Below are the elastic constant C11 and Debye temperature of 12 crystals that contain nitrogen. All values come from calculations with PBEsol in the unnamed plane-wave code.

```
crystal     structure  C11 (GPa)  elastic Debye temperature (K)
CrMoCN          P-6m2     649.60                          897.9
Ti4BN3          Pm-3m     558.79                          924.0
TiNb2CN2        P-6m2     534.43                          729.3
HfTi2CN2        P-3m1     500.23                          712.1
Mo2N            P-31m     496.67                          554.3
ZrTi2N2O         I4mm     441.09                          717.4
AlN          wurtzite     378.68                          914.5
ZnSiN2            R3m     336.20                          666.7
Ti2SiN            R3m     328.71                          736.2
Ti3Al2RuN2       P3m1     282.21                          609.1
Y3CuN           Pm-3m     145.11                          330.4
H4NF           P6_3mc      42.35                          388.8
```

As a tendency, a higher Debye temperature goes with a higher elastic constant C11. A few crystals may depart from it. An exception can be seen in Ti2SiN and Mo2N. With a Debye temperature of 736.2 K against 554.3 K, Ti2SiN has the higher Debye temperature, and still its elastic constant C11 is lower: 328.71 GPa against 496.67 GPa for Mo2N. With 924.0 K, the Debye temperature of Ti4BN3 is the highest in the table. The Debye temperature of Y3CuN, 330.4 K, is the lowest.